This section collects transverse speed of sound and bulk modulus for 7 crystals that contain zinc. The values are results of PBEsol+U calculations carried out with VASP 6.6.1. The mean atomic mass requires no calculation of the crystal. It is obtained from the formula alone.

| crystal | structure | mean atomic mass (u) | transverse speed of sound (km/s) | bulk modulus (GPa) |
|---|---|---|---|---|
| HgZnTe2 | P-4m2 | 130.3 | 1.613 | 46 |
| Zn2TeSe | P3m1 | 84.3 | 2.117 | 56 |
| ZnSiSbAs | I2_12_12_1 | 72.5 | 2.679 | 64 |
| MgZnSi2Sb2As2 | C2 | 67.4 | 2.508 | 58 |
| Ba2ZnTeO6 | Fm-3m | 56.4 | 2.870 | 131 |
| BaSrZnTeO6 | F-43m | 51.4 | 3.164 | 135 |
| Sr2ZnTeO6 | Fm-3m | 46.4 | 3.447 | 140 |

When the rows are arranged by bulk modulus, the transverse speed of sound column is arranged in the same order as well, without a single exception. At the upper end of the bulk modulus column stands Sr2ZnTeO6 with 140 GPa. At the lower end stands HgZnTe2 with 46 GPa.